**Calculated maximum atomic spin moments for crystals that contain calcium**

We calculated the maximum atomic spin moments of 13 crystals that contain calcium with PBE. The calculations were run in Quantum ESPRESSO, and the results are collected in the table below. The mean atomic mass needs no calculation of this kind, since it is fixed by the formula of each crystal.

| crystal | structure | mean atomic mass (u) | max. spin moment of an atom (μB) |
|---|---|---|---|
| CaMnO2 | C2/m | 31.75 | 4.2 |
| CaMn2As2 | P-3m1 | 59.96 | 3.5 |
| Ca2FeSbO6 | P4/mmm | 35.38 | 3.3 |
| Ca2TaFeO6 | P4/mmm | 41.29 | 3.1 |
| CaMnS3 | I4/m | 38.24 | 2.8 |
| CaMn2Ge2 | I4/mmm | 59.04 | 2.3 |
| SrCaTiFeO6 | F-43m | 32.74 | 1.6 |
| Ca2TiCrO6 | P4/mmm | 27.60 | 1.6 |
| Ca2ScRuO6 | R-3 | 32.22 | 1.5 |
| SrCaRu2O6 | I-42m | 42.58 | 1.1 |
| CaVS3 | P4mm | 37.44 | 0.9 |
| Ca3TiP2C | P-6m2 | 34.58 | 0.5 |
| Ca2Ir2SO5 | Cm | 57.67 | 0.4 |

For these crystals the maximum atomic spin moment and the mean atomic mass appear unrelated, at least in any way that is clear from the table. Averaged over the 4 crystals that contain manganese, the maximum atomic spin moment is 3.2 μB, compared with 1.6 μB for the rest. The largest maximum atomic spin moment in the table belongs to CaMnO2 (4.2 μB). The smallest maximum atomic spin moment belongs to Ca2Ir2SO5 (0.4 μB).